### Table of formation energy and volume per atom for crystals that contain boron

Calculated values of formation energy and volume per atom are given for 19 crystals that contain boron. All calculations were carried out in VASP 6.6.1 at the AM05 level.

| crystal | structure | formation energy (eV/atom) | volume per atom (Å³) |
|---|---|---|---|
| Cd3Si3B2C2 | P-6m2 | 0.7369 | 14.223 |
| InBSb2 | R3m | 0.4423 | 25.715 |
| B4SbAs3 | P-43m | 0.1218 | 14.650 |
| Al2BSb2As | P3m1 | 0.1049 | 23.439 |
| AlB2 | P6/mmm | -0.0716 | 8.435 |
| W2B | Pbcn | -0.0961 | 12.766 |
| Li2YB2C | I4/mmm | -0.1283 | 12.606 |
| GaBP2 | P-4m2 | -0.2006 | 15.467 |
| ThB12 | Fm-3m | -0.2705 | 8.296 |
| Hf3TiB4 | Cmmm | -0.3690 | 13.111 |
| Mo3B2 | P4/mbm | -0.4550 | 11.126 |
| YPd2B2C | I4/mmm | -0.5256 | 12.356 |
| YNi2B2C | I4/mmm | -0.5393 | 10.529 |
| NbVBC | P3m1 | -0.5598 | 10.234 |
| Sc2BC2 | I4/mmm | -0.5692 | 11.553 |
| CsBSe3 | P2_1/c | -0.5852 | 30.230 |
| Cs2GaBSe6 | P2_1 | -0.6841 | 32.451 |
| Nb3B2 | P4/mbm | -0.6891 | 12.519 |
| Ta3B2 | P4/mbm | -0.7318 | 12.351 |

The volume per atom and the formation energy appear to be unrelated for the crystals listed here.